### Table of maximum shift of a host atom and outward shift of the neighbours for point defects in crystals that contain gallium

The values in this table are calculated maximum shift of a host atom and outward shift of the neighbours for 7 point defects in crystals that contain gallium, obtained with PBEsol as implemented in VASP.

| crystal | crystal structure | defect | max. shift of a host atom (Å) | mean outward shift of neighbours (Å) |
|---|---|---|---|---|
| Sc3GaN4 | Pmmm | N vacancy (site 2 of 3), cell of 31 atoms | 0.093 | 0.06 |
| GaIr | CsCl type | Ga-on-Ir antisite, cell of 32 atoms | 0.036 | 0.04 |
| AlGaCu2O4 | P-3m1 | Cu-on-Ga antisite, −1.2% biaxial strain in the (0001) plane, cell of 32 atoms | 0.034 | 0.03 |
| GaIn4As5 | R3m | As-on-In antisite (site 1 of 4), cell of 30 atoms | 0.036 | -0.03 |
| GaP | zinc blende | P vacancy, cell of 31 atoms | 0.193 | -0.19 |
| Al3GaInP5 | R3m | P vacancy (site 2 of 5), cell of 29 atoms | 0.387 | -0.21 |
| Ga6AsP5 | P3m1 | P vacancy (site 3 of 5), cell of 35 atoms | 0.322 | -0.24 |

Where the maximum shift of a host atom is larger, the outward shift of the neighbours is mostly smaller. The N vacancy in Sc3GaN4 departs from this pattern relative to the Cu-on-Ga antisite in AlGaCu2O4. Its maximum shift of a host atom is larger, 0.093 Å against 0.034 Å, while its outward shift of the neighbours is larger, 0.06 Å against 0.03 Å.